**Table of ionisation energy, band gap and electron affinity for films with (110) faces**

The table lists the ionisation energy, band gap and electron affinity of 7 films with (110) faces, calculated with PBEsol in VASP 6.6.1. The crystal structures come from an earlier relaxation with PBE.

```
crystal        crystal structure                    film  ionisation energy (eV)  band gap (eV)  electron affinity (eV)
Sn4PbTe5(110)             I4/mmm                  12.9 Å                     4.3           0.57                   3.688
InSb(110)                      –  9 Å, Sb at the surface                     4.6           0.70                   3.934
ScN(110)               rock salt                   6.4 Å                     3.6           0.91                   2.642
AlAs(110)            zinc blende                  22.3 Å                     5.3           0.92                   4.425
SnSiO4(110)             I4_1/amd                   7.0 Å                     7.9           1.64                   6.249
Rb2KScH6(110)              Fm-3m                   9.7 Å                     4.7           2.56                   2.129
HfSiO4(110)             I4_1/amd                   9.4 Å                     7.9           4.30                   3.619
```

- As a rule, where the band gap is larger, the ionisation energy is higher too.
- ScN(110) and Sn4PbTe5(110) run against this: ScN(110) has the larger band gap (0.91 eV against 0.57 eV), yet its ionisation energy is lower (3.6 eV against 4.3 eV).
- The largest band gap in the table belongs to HfSiO4(110), 4.30 eV, the smallest to Sn4PbTe5(110), 0.57 eV.